This section treats 10 point defects in crystals that contain gallium. The table gives their distance to the site's neighbours, change in volume per atom and maximum gap near the Fermi level, each computed with r2SCAN in the unnamed plane-wave code.

```
crystal   crystal structure                      defect  mean distance to neighbours (Å)  change in volume (%)  max. gap near the Fermi level (eV)
GaIn6P7                 R3m                    5.56% Ge                             2.41                −0.492                                0.60
AlGa2N3                Imm2                      10% Sn                             2.10                 3.163                                2.45
GaSb            zinc blende  Li-doped, cell of 32 atoms                             2.62                −0.363                                0.54
Ga3InAs4              P-43m  Zn-doped, cell of 32 atoms                             2.46                −0.261                                0.61
GaN               rock salt                    12.5% Co                             2.07                −2.064                                0.48
ZnGa2S4               P-42m  Au-doped, cell of 28 atoms                             2.45                 1.483                                1.92
Ga2O3                  C2/m  Se-doped, cell of 40 atoms                             2.09                 3.346                                2.65
Lu3GaO6                 R-3  Pb-doped, cell of 40 atoms                             2.27                 3.889                                1.93
Ga3AlN4                P3m1   O-doped, cell of 32 atoms                             2.01                 1.232                                2.41
ScGa5N6                  R3   O-doped, cell of 24 atoms                             2.04                 1.804                                2.20
```

The maximum gap near the Fermi level and the change in volume per atom largely move together: where the maximum gap near the Fermi level is larger, the change in volume per atom is usually larger too. AlGa2N3 with 10% Sn and Pb-doped Lu3GaO6 depart from the trend. With a maximum gap near the Fermi level of 2.45 eV, AlGa2N3 with 10% Sn exceeds Pb-doped Lu3GaO6 (1.93 eV), yet the change in volume per atom of AlGa2N3 with 10% Sn, 3.163 %, is smaller than that of Pb-doped Lu3GaO6, 3.889 %. Au-doped ZnGa2S4 and Pb-doped Lu3GaO6 have nearly the same maximum gap near the Fermi level, 1.92 eV and 1.93 eV, yet their change in volume per atom differs clearly: 1.483 % against 3.889 %. Pb-doped Lu3GaO6 shows the largest change in volume per atom in the table (3.889 %), while GaN with 12.5% Co shows the smallest (−2.064 %).